The table lists the net spin moment per atom and density of 8 crystals that contain oxygen, as calculated with PBE in VASP.

```
crystal    structure  net moment per atom (μB)  density (g/cm³)
NaNdZr2O6      Fm-3m                      0.30            5.223
Nd2TiAlO6     P4/mmm                      0.68            6.639
FeAl2O4       spinel                      0.00            4.176
GaFeBi2O6         R3                      0.50            8.242
V2AgSbO6          R3                      0.20            5.367
FeAgSeO          R3m                      0.91            7.084
TiRuGe2O8       Imm2                      0.17            5.663
TiCo3O6           R3                      0.30            5.642
```

The highest density in the table is found for GaFeBi2O6 (8.242 g/cm³), the lowest for FeAl2O4 (4.176 g/cm³). A higher density is in general accompanied by a larger net spin moment per atom. One departure is seen for TiRuGe2O8, whose density of 5.663 g/cm³ is higher than the 5.223 g/cm³ of NaNdZr2O6, while its net spin moment per atom of 0.17 μB is smaller than the 0.30 μB of NaNdZr2O6.